## Crystals that contain gallium compared by band gaps

This section collects band gaps for 11 crystals that contain gallium. The values are results of PBEsol calculations carried out with VASP. The geometries were taken from an earlier relaxation with LDA. Only the mean atomic mass is not a calculated quantity here. It is fixed by the formula.

| crystal | band gap (eV) | mean atomic mass (u) |
|---|---|---|
| La2AlGaO6 (R-3) | 4.245 | 47.1 |
| La2GaInO6 (R-3) | 3.627 | 55.8 |
| AlGa2P3 (P3m1) | 1.335 | 43.2 |
| Al4GaIn3As8 (Amm2) | 0.898 | 70.1 |
| AlGa4In3As8 (Pm) | 0.314 | 78.1 |
| GaCuTeSe (I2_12_12_1) | 0.221 | 85.0 |
| Ga2PtRu (P4/mmm) | 0.000 | 108.9 |
| GaFeAg2Te4 (I-4) | 0.000 | 106.5 |
| Ga2CoRu (P4/mmm) | 0.000 | 74.9 |
| MgGa2As2 (Cmmm) | 0.000 | 62.7 |
| La2AlGaAg4 (R-3m) | 0.000 | 100.8 |

Crystals that contain lanthanum, of which there are 3, show a mean band gap of 2.624 eV, while the other crystals average 0.346 eV. The band gap and the mean atomic mass tend to move in opposite directions: a larger band gap usually comes with a lower mean atomic mass. An exception is found in AlGa4In3As8 and MgGa2As2. The band gap is 0.314 eV for AlGa4In3As8 and 0.000 eV for MgGa2As2, so AlGa4In3As8 has the larger band gap, while its mean atomic mass, 78.1 u, is higher than that of MgGa2As2, 62.7 u.